## Worked example with crystals of three elements: density of states near the Fermi level and mean nearest-neighbour distance

In this example, CP2K and optB88-vdW were used to calculate the density of states near the Fermi level and mean nearest-neighbour distance for 10 crystals of three elements, and the results are collected in the table below. The column with the mean atomic mass is worked out from the formula and is not an output of the calculations.

| crystal | structure | DOS within 0.2 eV of the Fermi level (states/eV per atom) | mean atomic mass (u) | mean nearest-neighbour distance (Å) |
|---|---|---|---|---|
| TlAuSe2 | I-4m2 | 0.81 | 140 | 2.756 |
| LaIr2Si2 | I4/mmm | 0.37 | 116 | 2.595 |
| TaMo3As4 | P-6m2 | 0.42 | 96 | 2.594 |
| SrZn2Ge2 | I4/mmm | 0.25 | 73 | 2.777 |
| NiPdAs | P-62m | 0.69 | 80 | 2.467 |
| TiWO4 | Cmmm | 0.64 | 49 | 1.980 |
| PdPtSi2 | P2_1/m | 0.25 | 89 | 2.451 |
| TaSeS | P-6m2 | 0.81 | 97 | 2.550 |
| TaSnS4 | P-6m2 | 0.49 | 71 | 2.565 |
| Nb2Si2C3 | I4/mmm | 0.51 | 40 | 2.101 |

Within this table, knowing the density of states near the Fermi level of a crystal does not help to predict its mean nearest-neighbour distance in any clear way. If we average separately, the 3 crystals that contain silicon reach a mean density of states near the Fermi level of 0.38 states/eV per atom, and the rest reach 0.59 states/eV per atom.